Calculated lattice parameter a and minimum optical phonon frequency of crystals of the Cu3Au type that contain tin

Below are 10 crystals of the Cu3Au type that contain tin with their lattice parameter a and minimum optical phonon frequency, as calculated in UPET with PET-OMAD-S.

| crystal | a (Å) | min. optical phonon at Γ (cm⁻¹) |
|---|---|---|
| AuSn3 | 4.558 | −26 |
| LaSn3 | 4.739 | 50 |
| La3Sn | 4.942 | 68 |
| YSn3 | 4.646 | 72 |
| Pt3Sn | 4.003 | 92 |
| Ag3Sn | 4.173 | 92 |
| Cu3Sn | 3.810 | 100 |
| Pd3Sn | 3.972 | 114 |
| Ni3Sn | 3.677 | 147 |
| Mg3Sn | 4.433 | 152 |

Mg3Sn comes out with the highest minimum optical phonon frequency, at 152 cm⁻¹, while AuSn3 has the lowest minimum optical phonon frequency, at −26 cm⁻¹. On the whole, the lattice parameter a and the minimum optical phonon frequency move in opposite directions: a larger lattice parameter a tends to come with a lower minimum optical phonon frequency. The trend breaks for Mg3Sn and Cu3Sn. Mg3Sn has a lattice parameter a of 4.433 Å and Cu3Sn one of 3.810 Å, yet the minimum optical phonon frequency is 152 cm⁻¹ for Mg3Sn and 100 cm⁻¹ for Cu3Sn, so higher for Mg3Sn. Likewise, La3Sn has the larger lattice parameter a when set against AuSn3 (4.942 Å and 4.558 Å), yet its minimum optical phonon frequency is higher, with 68 cm⁻¹ for La3Sn and −26 cm⁻¹ for AuSn3. Down the group, the minimum optical phonon frequency drops step by step: Ni3Sn 147 cm⁻¹, Pd3Sn 114 cm⁻¹, Pt3Sn 92 cm⁻¹. If you see a negative frequency in the phonon table, that is an imaginary mode, and it means the structure is not stable in the form given here.